Data set: volume per atom, longitudinal speed of sound, Young's modulus and minimum optical phonon frequency of crystals that contain germanium

This table lists the volume per atom, longitudinal speed of sound, Young's modulus and minimum optical phonon frequency of 7 crystals that contain germanium. We calculate all values with GFN1-xTB in tblite 0.8.0.

| crystal | structure | volume per atom (Å³) | longitudinal speed of sound (km/s) | Young's modulus (GPa) | min. optical phonon at Γ (cm⁻¹) |
|---|---|---|---|---|---|
| HfSi4GeN8 | R3m | 9.659 | 8.2 | 342.07 | 132.4 |
| Si4Ge5Sn | Cm | 23.920 | 5.4 | 92.28 | 45.5 |
| Si4GeSn | I-4m2 | 23.780 | 5.9 | 84.96 | 56.0 |
| SiGe4Sn | C2 | 22.410 | 4.2 | 80.33 | 42.6 |
| Si5Ge4Sn3 | P3m1 | 25.324 | 4.9 | 74.14 | 22.0 |
| Ge7Sn5 | R3 | 27.022 | 4.2 | 62.59 | 39.2 |
| SiGe4Sn5 | Cm | 27.978 | 4.2 | 62.01 | 16.9 |

The data show a tendency for the Young's modulus to follow the longitudinal speed of sound, so crystals with a higher longitudinal speed of sound mostly show a higher Young's modulus. The tendency does not hold for Si4GeSn and Si4Ge5Sn. Although Si4GeSn has a higher longitudinal speed of sound (5.9 km/s, against 5.4 km/s for Si4Ge5Sn), its Young's modulus of 84.96 GPa is lower than the 92.28 GPa of Si4Ge5Sn.